### Computed band gaps across crystals that contain lead

For 10 crystals that contain lead, I calculated band gaps with TASK in GPAW, and the table collects them. The crystal structures had been relaxed with r2SCAN before these calculations. Unlike the other columns, the mean atomic mass follows from the formula alone.

```
crystal      structure  mean atomic mass (u)  band gap (eV)
ZrSnPb2O6         Imm2                  72.0          4.224
Hf2SnPbO6         Amm2                  77.9          3.650
Si2Ge4SnPb         I-4                  84.1          0.399
Zn5PbTe5S         P3m1                 100.3          0.969
PbS          rock salt                 119.6          1.433
TlPbBr3         I4/mcm                 130.3          3.232
Pb2SeS           P-4m2                 131.4          1.565
Cd2Pb2Te3Se       P3m1                 137.6          2.267
CsPbI3          P4/mbm                 144.2          2.547
PbTe         rock salt                 167.4          1.696
```

Comparing mean atomic mass with band gap across the table, I don't see a clear pattern. ZrSnPb2O6 has the largest band gap here (4.224 eV), and Si2Ge4SnPb the smallest (0.399 eV). Take TlPbBr3 and Pb2SeS: almost equal in mean atomic mass, at 130.3 u and 131.4 u, but clearly apart in band gap, at 3.232 eV and 1.565 eV. If you take the 3 crystals that contain sulfur, their band gap averages 1.322 eV, while the rest come to 2.574 eV.